## Computed density of states near the Fermi level and change in volume per atom across point defects in crystals that contain cobalt

For 7 point defects in crystals that contain cobalt, we calculated the density of states near the Fermi level and change in volume per atom with PBEsol as implemented in the unnamed plane-wave code.

\begin{tabular}{lrrrr}
\hline
crystal & crystal structure & defect & DOS within 0.4 eV of the Fermi level (states/eV per atom) & change in volume (\%) \\
\hline
FeCo & CsCl type & 6.25\% Sc & 0.86 & 1.6 \\
Mn2Fe2Co & I4mm & Cu-doped, cell of 25 atoms & 1.14 & -0.5 \\
CoNiSi2 & Pmn2\_1 & 12.5\% Sb, −1.5\% biaxial strain in the (100) plane & 0.32 & 4.2 \\
Fe2CoPd & P4/mmm & Ga-doped, cell of 32 atoms & 0.82 & 0.4 \\
Co2NiS4 & spinel & 6.25\% As & 0.49 & 0.7 \\
FeCo5 & P-6m2 & 2.22\% Ni & 1.20 & 0.1 \\
CoSi & CsCl type & 3.12\% Zn & 0.70 & 0.6 \\
\hline
\end{tabular}

Of all crystals listed, FeCo5 with 2.22% Ni has the highest density of states near the Fermi level (1.20 states/eV per atom), while CoNiSi2 with 12.5% Sb has the lowest density of states near the Fermi level (0.32 states/eV per atom). In most cases, the crystals with the higher density of states near the Fermi level have the smaller change in volume per atom. The tendency does not hold for FeCo with 6.25% Sc and CoSi with 3.12% Zn. Although FeCo with 6.25% Sc has a higher density of states near the Fermi level, 0.86 states/eV per atom compared with 0.70 states/eV per atom, its change in volume per atom of 1.6 % is larger than the 0.6 % of CoSi with 3.12% Zn. The 4 crystals that contain iron have a mean density of states near the Fermi level of 1.00 states/eV per atom, compared with 0.50 states/eV per atom for the others.